### Band gap, ionisation energy and electron affinity of sheets that contain germanium

This table gives calculated band gap, ionisation energy and electron affinity for 13 sheets that contain germanium. The calculations used PBE and were run in GPAW 26.7.0. Relaxation of the structures was done separately, with rev-vdW-DF2.

```
crystal                       form  band gap (eV)  ionisation energy (eV)  electron affinity (eV)
GeSnSb4Te8                2 layers           0.40                     4.4                    3.98
GePbS3                single layer           2.24                     5.7                    3.43
GeBi2Te4      parallel, Te over Bi           0.80                     4.7                    3.91
GeI2                      2 layers           2.06                     5.8                    3.76
Ge2Sb2S5                  2 layers           0.46                     5.4                    4.91
Ge2PBr                    2 layers           1.17                     5.5                    4.30
MnGeP2Se6             single layer           0.68                     5.0                    4.33
GeC         turned 180°, C over Ge           1.91                     4.9                    2.97
GeS                       2 layers           1.49                     4.9                    3.42
Ge2SeS                    4 layers           1.11                     4.7                    3.57
Ge2NCl                    2 layers           0.90                     5.3                    4.38
TiGeO3                    2 layers           1.35                     5.3                    3.90
Sc2Ge2S5                  2 layers           1.00                     6.0                    5.05
```

The range of electron affinity runs from 2.97 eV for GeC up to 5.05 eV for Sc2Ge2S5. Ordering the crystals by rising electron affinity puts them roughly in order of falling band gap. Sc2Ge2S5 and GeSnSb4Te8 are an exception. Sc2Ge2S5 has a larger electron affinity than GeSnSb4Te8 (5.05 eV and 3.98 eV), but a larger band gap (1.00 eV and 0.40 eV).